### Films with (010) faces: calculated surface energy, mean nearest-neighbour distance and maximum atomic spin moment

The table below lists the surface energy, mean nearest-neighbour distance and maximum atomic spin moment of 11 films with (010) faces, calculated with PBE in VASP 6.6.1.

```
crystal        crystal structure    film  surface energy (J/m²)  mean nearest-neighbour distance (Å)  max. spin moment of an atom (μB)
VO2(010)                    Pnma   3.9 Å                   0.28                                 1.79                              0.98
TiVO4(010)                  Cmmm   6.6 Å                   0.16                                 1.85                              1.00
HfVO4(010)                    Pc  14.8 Å                   1.18                                 1.88                              1.05
FeCoB2(010)                 Amm2   4.3 Å                   3.18                                 1.93                              2.07
FeCoB(010)                  Pbcm   5.0 Å                   3.09                                 1.97                              2.65
FeCo(010)                   Amm2   4.0 Å                   2.21                                 2.37                              2.78
NbMnP(010)                  Pnma   7.2 Å                   2.44                                 2.39                              3.01
VNi2(010)                   Immm   3.6 Å                   2.77                                 2.42                              1.12
Fe3CoNi2(010)               C2/m   7.2 Å                   2.35                                 2.45                              2.94
Fe3Pd(010)                  Cmmm   4.2 Å                   1.78                                 2.47                              2.83
Zn2CrTe3(010)               Imm2  19.8 Å                   0.22                                 2.66                              3.62
```

Of the crystals listed, Zn2CrTe3(010) has the largest maximum atomic spin moment (3.62 μB) and VO2(010) the smallest (0.98 μB). Crystals with a larger mean nearest-neighbour distance generally have a larger maximum atomic spin moment as well, although the trend is not without exceptions. VNi2(010) and FeCoB(010) go against this tendency. VNi2(010) has the larger mean nearest-neighbour distance (2.42 Å against 1.97 Å), yet its maximum atomic spin moment is smaller (1.12 μB against 2.65 μB). For the 4 entries that contain vanadium, the mean maximum atomic spin moment comes to 1.04 μB. For all other entries it is 2.84 μB. A near-identical mean nearest-neighbour distance, 2.42 Å for VNi2(010) and 2.45 Å for Fe3CoNi2(010), does not bring a similar maximum atomic spin moment. The values are 1.12 μB and 2.94 μB.